The table below lists the density, lattice parameter b, formation energy and lattice parameter a of 12 crystals of space group Immm that contain carbon, all calculated with PET-OMat-S in UPET 0.3.1.

```
crystal    density (g/cm³)  b (Å)  formation energy (eV/atom)   a (Å)
Hf2TaC3             13.203  4.582                      -0.926  3.2387
Hf4TiC5             11.281  4.597                      -0.949  3.2461
Hf2NbC3             11.104  4.592                      -0.867  3.2452
Hf2VC3              10.774  4.521                      -0.728  3.1791
Hf2TiC3             10.334  4.562                      -0.917  3.2212
Ta2NbV2C5            9.734  4.380                      -0.506  3.1056
HfTi2CN2             8.195  4.447                      -1.507  3.0956
Zr2VC3               6.365  4.566                      -0.645  3.2073
Cr3CN2               6.186  4.110                      -0.228  2.9171
Sc3NiC4              4.437  4.376                      -0.492  3.4437
Sc3FeC4              4.426  4.344                      -0.495  3.4164
Mg3RuC4              4.121  4.465                       0.159  3.3971
```

We see no clear connection between lattice parameter a and formation energy across these crystals.